# Overview of lattice parameter a and minimum optical phonon frequency for crystals with the wurtzite structure

Here we collect 7 crystals with the wurtzite structure and their lattice parameter a and minimum optical phonon frequency. Every value was calculated with AM05, using VASP 6.6.1.

| crystal | a (Å) | min. optical phonon at Γ (cm⁻¹) |
|---|---|---|
| CdSe | 4.324 | 34 |
| CdTe | 4.606 | 28 |
| MgTe | 4.582 | 39 |
| ZnS | 3.795 | 71 |
| CdS | 4.143 | 47 |
| InP | 4.156 | 54 |
| InN | 3.541 | 85 |

On the whole, the lattice parameter a and the minimum optical phonon frequency move in opposite directions: a larger lattice parameter a tends to come with a lower minimum optical phonon frequency. MgTe and CdSe go the other way. Although the lattice parameter a of MgTe (4.582 Å) is larger than that of CdSe (4.324 Å), the minimum optical phonon frequency of MgTe (39 cm⁻¹) is higher than that of CdSe (34 cm⁻¹). The mean lattice parameter a is 4.358 Å for the 3 crystals that contain cadmium and 4.018 Å for all other crystals in the table. Replacing one element by the next one down its group raises the lattice parameter a each time (CdS 4.143 Å, CdSe 4.324 Å, CdTe 4.606 Å).